Effective electron mass, mean nearest-neighbour distance and band gap for a set of crystals of space group Cm that contain sulfur

Calculations with PBEsol in VASP provided the effective electron mass, mean nearest-neighbour distance and band gap of the 9 crystals of space group Cm that contain sulfur in the table. Mean atomic masses were computed from the formula of each crystal and are not results of the calculations.

| crystal | electron mass (mₑ) | mean nearest-neighbour distance (Å) | band gap (eV) | mean atomic mass (u) |
|---|---|---|---|---|
| MgPb3Se2S2 | 0.22 | 2.787 | 0.5 | 108.50 |
| Cd6TeSe4S | 0.06 | 2.615 | 0.3 | 95.83 |
| Mg5HgTe3Se2S | 0.15 | 2.596 | 1.3 | 74.58 |
| Cd6Te2SeS3 | 0.08 | 2.595 | 0.5 | 92.07 |
| Mg3HgTe2S2 | 0.15 | 2.554 | 0.8 | 74.10 |
| Zn3Cd5Se4S4 | 0.09 | 2.474 | 0.7 | 75.14 |
| Mg3CdS4 | 0.23 | 2.454 | 2.6 | 39.20 |
| Zn3CdTeSe2S | 0.09 | 2.439 | 0.8 | 78.27 |
| Mg2ZnCdSeS3 | 0.19 | 2.407 | 2.0 | 50.19 |

A larger mean nearest-neighbour distance is mostly accompanied by a higher mean atomic mass in this table. Mg3HgTe2S2 and Zn3CdTeSe2S do not follow this trend. Mg3HgTe2S2 has the larger mean nearest-neighbour distance (2.554 Å against 2.439 Å), but its mean atomic mass is lower (74.10 u against 78.27 u). With 2.787 Å, the mean nearest-neighbour distance of MgPb3Se2S2 is the largest in the set. With 2.407 Å, that of Mg2ZnCdSeS3 is the smallest. Although the mean nearest-neighbour distance of Mg3CdS4 (2.454 Å) is close to that of Zn3CdTeSe2S (2.439 Å), their mean atomic mass differs markedly: 39.20 u against 78.27 u.